Band gap and volume per atom of crystals that contain bismuth

For 9 crystals that contain bismuth, the band gap and volume per atom given here were computed with PBE, using ABINIT.

| crystal | band gap (eV) | volume per atom (Å³) |
|---|---|---|
| HgSiBiN (P3m1) | 0.0 | 23.714 |
| GaTlBi2 (P4/mmm) | 0.0 | 29.687 |
| Cs5Sr2Bi3 (I4/mmm) | 0.0 | 53.261 |
| AgBiSe2 (R-3m) | 0.2 | 25.264 |
| NaLi6BiO6 (R-3m) | 1.3 | 10.857 |
| CsLi6BiO6 (R-3m) | 1.4 | 11.585 |
| RbLi6BiO6 (R-3m) | 1.4 | 11.267 |
| KLi6BiO6 (R-3m) | 1.4 | 11.081 |
| AlBiO3 (cubic perovskite) | 1.5 | 10.903 |

The largest volume per atom in the set belongs to Cs5Sr2Bi3 (53.261 Å³), and the smallest belongs to NaLi6BiO6 (10.857 Å³). There is a broad tendency for the volume per atom to move opposite to the band gap, so that a larger band gap mostly comes with a smaller volume per atom. Compare CsLi6BiO6 with NaLi6BiO6. The former has the larger band gap, 1.4 eV against 1.3 eV, but its volume per atom is larger, 11.585 Å³ against 10.857 Å³. Replacing one element by the next one down its group raises the volume per atom at every step: NaLi6BiO6 10.857 Å³, KLi6BiO6 11.081 Å³, RbLi6BiO6 11.267 Å³, CsLi6BiO6 11.585 Å³. The 5 crystals that contain oxygen have a mean volume per atom of 11.139 Å³, while the remaining ones average 32.981 Å³.